The table below contains 19 lead-doped crystals, together with their maximum gap near the Fermi level and maximum atomic spin moment as calculated in VASP 6.6.1 with PBE.

\begin{tabular}{lrrrr}
\hline
crystal & crystal structure & defect & max. gap near the Fermi level (eV) & max. spin moment of an atom (μB) \\
\hline
NaLiCr2O4 & P-1 & Pb-doped, cell of 32 atoms & 0.5 & 2.75 \\
MnO2 & P4\_2nm & Pb-doped, cell of 36 atoms & 0.4 & 2.62 \\
TiCl3 & – & Pb-doped, sheet, cell of 32 atoms & 1.7 & 0.81 \\
AlBO3 & R-3c & Pb-doped, cell of 40 atoms & 4.1 & 0.31 \\
La2AlGaO6 & R-3 & Pb-doped, cell of 40 atoms & 2.1 & 0.28 \\
Al3GaO6 & R3 & Pb-doped, cell of 40 atoms & 2.0 & 0.27 \\
AlGaO3 & R3 & Pb-doped, cell of 40 atoms & 1.8 & 0.25 \\
ScGaN2 & R-3m & Pb-doped, cell of 28 atoms & 1.3 & 0.25 \\
Ba2TaAlO6 & P4/mmm & Pb-doped, cell of 40 atoms & 0.4 & 0.23 \\
In2Ge2O7 & C2/m & Pb-doped, cell of 33 atoms & 1.2 & 0.22 \\
YSc2In2N5 & R-3m & Pb-doped, cell of 30 atoms & 0.6 & 0.21 \\
ScGaIn2O6 & R3 & Pb-doped, cell of 40 atoms & 1.2 & 0.20 \\
Ba2NaCu2AgO4 & P-1 & Pb-doped, cell of 30 atoms & 0.5 & 0.20 \\
YSc4N5 & Immm & Pb-doped, cell of 30 atoms & 0.2 & 0.20 \\
Y3In2N5 & R-3m & Pb-doped, cell of 30 atoms & 0.6 & 0.18 \\
ScPO4 & I-4 & Pb-doped, cell of 24 atoms & 4.1 & 0.18 \\
GaAlN2 & P3m1 & Pb-doped, cell of 36 atoms & 1.4 & 0.17 \\
Al2TeSe & – & Pb-doped, sheet, cell of 36 atoms & 1.0 & 0.10 \\
Tl2SnAs2S6 & P-3 & Pb-doped, cell of 33 atoms & 1.0 & 0.07 \\
\hline
\end{tabular}

Among these crystals, the maximum atomic spin moment of Pb-doped NaLiCr2O4 is the largest, at 2.75 μB. That of Pb-doped Tl2SnAs2S6 is the smallest, at 0.07 μB. Knowing the maximum atomic spin moment of a crystal in this table gives no clear indication of its maximum gap near the Fermi level.